For 8 crystals that contain scandium, the band gaps were calculated with PW91 using FLEUR, and the results are given below. Geometries were taken from a prior relaxation with PBEsol. Mean atomic masses come from the formulas, not from the calculations.

| crystal | structure | mean atomic mass (u) | band gap (eV) |
|---|---|---|---|
| YScAl2N4 | P4mm | 30.48 | 0.24 |
| ScAlN2 | C2/m | 24.99 | 0.77 |
| ScC | rock salt | 28.48 | 0.00 |
| Sc3InC | Pm-3m | 52.34 | 0.00 |
| ScGaN2 | C2/m | 35.67 | 1.12 |
| ScInN2 | C2/m | 46.95 | 1.30 |
| ScFeO3 | R3m | 29.76 | 0.00 |
| ScNi | CsCl type | 51.82 | 0.00 |

Down one group, the band gap rises at each step: ScAlN2 0.77 eV, ScGaN2 1.12 eV, ScInN2 1.30 eV. Sorting the crystals by mean atomic mass reveals no clear pattern in the band gap. The band gaps given here come from PW91, which usually yields values below measured gaps.